Films with (10-10) faces: minimum direct gap, electron affinity and ionisation energy

I used GPAW with WC to calculate the minimum direct gap, electron affinity and ionisation energy of 8 films with (10-10) faces, and the table lists the results. The geometry of each crystal comes from a prior relaxation with PBEsol.

<table>
<tr><th>crystal</th><th>crystal structure</th><th>film</th><th>minimum direct gap (eV)</th><th>electron affinity (eV)</th><th>ionisation energy (eV)</th></tr>
<tr><td>ZnSe(10-10)</td><td>wurtzite</td><td>3.4 Å</td><td>2.5</td><td>3.18</td><td>5.69</td></tr>
<tr><td>ScAuO2(10-10)</td><td>P6_3/mmc</td><td>13.9 Å</td><td>2.1</td><td>3.34</td><td>5.21</td></tr>
<tr><td>AlAs(10-10)</td><td>wurtzite</td><td>17.4 Å</td><td>1.6</td><td>3.87</td><td>5.34</td></tr>
<tr><td>InSb(10-10)</td><td>wurtzite</td><td>15.9 Å</td><td>0.4</td><td>3.98</td><td>4.41</td></tr>
<tr><td>CdTe(10-10)</td><td>wurtzite</td><td>15.8 Å</td><td>1.1</td><td>4.14</td><td>5.28</td></tr>
<tr><td>BP(10-10)</td><td>wurtzite</td><td>5.5 Å</td><td>1.7</td><td>4.34</td><td>5.29</td></tr>
<tr><td>InAs(10-10)</td><td>wurtzite</td><td>14.9 Å</td><td>0.4</td><td>4.45</td><td>4.85</td></tr>
<tr><td>SiO2(10-10)</td><td>P3_221</td><td>11.4 Å</td><td>2.6</td><td>4.77</td><td>7.41</td></tr>
</table>

The ionisation energy does not separate ScAuO2(10-10) and CdTe(10-10) (5.21 eV against 5.28 eV), but the minimum direct gap does, at 2.1 eV and 1.1 eV. The table shows a general trend of larger minimum direct gaps in crystals with higher ionisation energies. AlAs(10-10) does not fit this tendency: its ionisation energy is higher than that of ScAuO2(10-10) (5.34 eV against 5.21 eV), yet its minimum direct gap is smaller (1.6 eV against 2.1 eV).